This table holds calculated values of change in volume per atom, density of states near the Fermi level and distance to the site's neighbours for 9 point defects in crystals that contain germanium. The calculations used PBEsol and were run in the unnamed code.

```
crystal,crystal structure,defect,change in volume (%),DOS within 0.4 eV of the Fermi level (states/eV per atom),mean distance to neighbours (Å)
Si4GeSn2C5,Cm,"Sb-doped, cell of 36 atoms",2.781,0.127,2.1638
Ni4Si3Ge,R3,"Sb-doped, cell of 32 atoms",2.486,0.413,2.5611
GeSn3C2,P3m1,25% N,1.337,0.253,2.2325
Ti3GeC2,P6_3/mmc,"Sb-doped, cell of 48 atoms",0.960,0.314,2.9329
TiNbGe2,Amm2,11.1% Ag,0.583,0.637,2.8865
TiNbGe4,F222,16.7% Ta,0.273,0.361,2.7936
Zn3Pt3Ge2,Pm,16.7% Mg,-0.377,0.319,2.6974
Si3Ge5Pb2,I-4m2,10% P,-0.689,0.205,2.5166
TiWSi2Ge2,F222,25% V,-0.811,0.416,2.8346
```

In most pairs of crystals, the one with the higher density of states near the Fermi level also has the larger distance to the site's neighbours. Sb-doped Ni4Si3Ge and Sb-doped Ti3GeC2 go against this tendency. Sb-doped Ni4Si3Ge has the higher density of states near the Fermi level (0.413 states/eV per atom against 0.314 states/eV per atom), yet its distance to the site's neighbours, 2.5611 Å, is smaller than that of Sb-doped Ti3GeC2, 2.9329 Å.